Density and mean nearest-neighbour distance of crystals of space group P-62m

MACE calculations with MACE-MPA-0 gave the density and mean nearest-neighbour distance of the 15 crystals of space group P-62m set out in the table. Unlike the other columns, the mean atomic mass is not a computed quantity but follows from the formula.

```
crystal     density (g/cm³)  mean atomic mass (u)  mean nearest-neighbour distance (Å)
Hf6AgBi2             13.202                 177.4                                 2.90
TaPdGe               12.513                 120.0                                 2.56
Co2NiIrAs2           10.798                  86.4                                 2.38
GaAg2                 9.112                  95.2                                 2.75
FeCo5                 8.700                  58.4                                 2.50
MnPdGe                8.663                  78.0                                 2.58
CoNiMo2P2             8.638                  61.9                                 2.29
NbCrGe                8.082                  72.5                                 2.53
Hf3P2S3               7.595                  86.7                                 2.55
FeNiP                 7.360                  48.5                                 2.23
La10Si3Ge3            5.984                 105.7                                 3.10
Na2OsO4               5.681                  42.9                                 2.04
YAlNi                 5.265                  58.2                                 2.69
Y10Si3Ge3             4.961                  74.5                                 2.95
Li4Te6CO              4.816                  68.4                                 2.43
```

Where the mean atomic mass is higher, the mean nearest-neighbour distance is mostly larger as well, though not in every case. Compare Co2NiIrAs2 and YAlNi. Although Co2NiIrAs2 has the higher mean atomic mass (86.4 u, with 58.2 u for YAlNi), its mean nearest-neighbour distance is smaller, at 2.38 Å against 2.69 Å.